## Band gaps of crystals that contain oxygen

Here are 10 crystals that contain oxygen. We calculated their band gaps with PBE, using PySCF. We didn't relax the structures in this step. They'd been relaxed with LDA before. The mean atomic mass is here for reference. It's fixed by the formula, not computed. Measured band gaps are usually larger than those from PBE.

```
crystal,mean atomic mass (u),band gap (eV)
HfGeO4 (Cmmm),52.52,1.700
HfSiO4 (Cmmm),45.10,1.829
CaTiO3 (cubic perovskite),27.19,1.932
SrCaSn2O6 (Imm2),46.11,2.311
HfSnO4 (Cmmm),60.20,2.443
BaSrHfTiO6 (Pmm2),54.73,2.554
TiO2 (Fd-3m),26.62,3.365
SrHf2PbO6 (P4/mmm),74.78,3.440
Gd2O3 (P-3m1),72.50,3.812
CO2 (Fd-3m),14.67,4.289
```

The mean atomic mass doesn't tell you much about the band gap here. They aren't related in any clear way. Which crystal has the largest band gap? That's CO2, at 4.289 eV. The smallest belongs to HfGeO4, at 1.700 eV.